Elastic constant C13, formation energy and minimum optical phonon frequency of crystals that contain nitrogen

For 17 crystals that contain nitrogen, the elastic constant C13, formation energy and minimum optical phonon frequency were calculated with MACE-MPA-0, using MACE. The results are gathered in the table below.

\begin{tabular}{lrrrr}
\hline
crystal & structure & C13 (GPa) & formation energy (eV/atom) & min. optical phonon at Γ (cm⁻¹) \\
\hline
Ni8CN & P4/mmm & 139.6 & 0.1050 & 68.9 \\
Ga6As3P2N & P3m1 & 43.3 & -0.2605 & 38.7 \\
CrW2MoN4 & P-3m1 & 256.0 & -0.3471 & 86.4 \\
TaWCN & R3m & 242.7 & -0.4685 & 45.6 \\
TiNbW3N5 & P3m1 & 233.3 & -0.6923 & 69.9 \\
Nb2CrN3 & I4/mmm & 152.1 & -0.7547 & 46.8 \\
Al2PN & R3m & 67.1 & -0.7809 & 157.7 \\
HfNbMo2N4 & P4/mmm & 203.9 & -0.7941 & -142.6 \\
Y2AlGa2N5 & R-3m & 85.6 & -0.8044 & -154.1 \\
NbVN & P3m1 & 175.3 & -0.8379 & 132.1 \\
ZrCrN2 & P4/mmm & 115.1 & -1.0102 & 128.6 \\
Sc2Hf3C4N & R3m & 116.7 & -1.0346 & 70.8 \\
ScGaN2O8 & P-4 & 32.9 & -1.0377 & 19.9 \\
Zr2VMoN4 & P4mm & 140.9 & -1.1639 & 21.2 \\
Hf2CrCN2 & I4/mmm & 146.4 & -1.2001 & 98.6 \\
Sc2AlGaN4 & P3m1 & 115.3 & -1.2790 & 51.2 \\
HfTiN2O & I4mm & 92.0 & -2.1847 & 153.8 \\
\hline
\end{tabular}

The minimum optical phonon frequency and the formation energy seem to vary independently of each other in this table. The mean minimum optical phonon frequency is −11.1 cm⁻¹ for the 4 crystals that contain gallium, and 72.1 cm⁻¹ for those that do not. When reading the phonon frequencies in the table, keep in mind that a negative number marks an imaginary frequency. A structure with an imaginary frequency is not stable in that form.